Below are calculated values for 10 films with (10-10) faces. The table gives the work function and surface energy, computed with PBEsol in the unnamed plane-wave code.

| crystal | crystal structure | film | work function (eV) | surface energy (J/m²) |
|---|---|---|---|---|
| PtTe(10-10) | NiAs type | 11.0 Å | 4.6 | 0.51 |
| CaLi2(10-10) | P6_3/mmc | 15.9 Å | 2.9 | 0.55 |
| Zr6GeBi2(10-10) | P-62m | 6.6 Å | 3.8 | 1.41 |
| Al2Ru(10-10) | CdI2 type | 14.8 Å | 4.3 | 1.79 |
| ScInN2(10-10) | R-3m | 5.6 Å | 4.6 | 2.58 |
| ZrMn2(10-10) | P6_3/mmc | 4.2 Å | 3.6 | 2.60 |
| FeNi(10-10) | R-3m | 5.7 Å | 4.7 | 2.70 |
| Os(10-10) | hcp | 9.4 Å | 5.1 | 3.89 |
| TaVC2(10-10) | R-3m | 4.4 Å | 4.1 | 3.93 |
| Ta2C(10-10) | CdI2 type | 8.0 Å | 3.8 | 3.94 |

No clear link between the work function and the surface energy appears in these results. Of all crystals in the table, Os(10-10) has the largest work function and CaLi2(10-10) the smallest.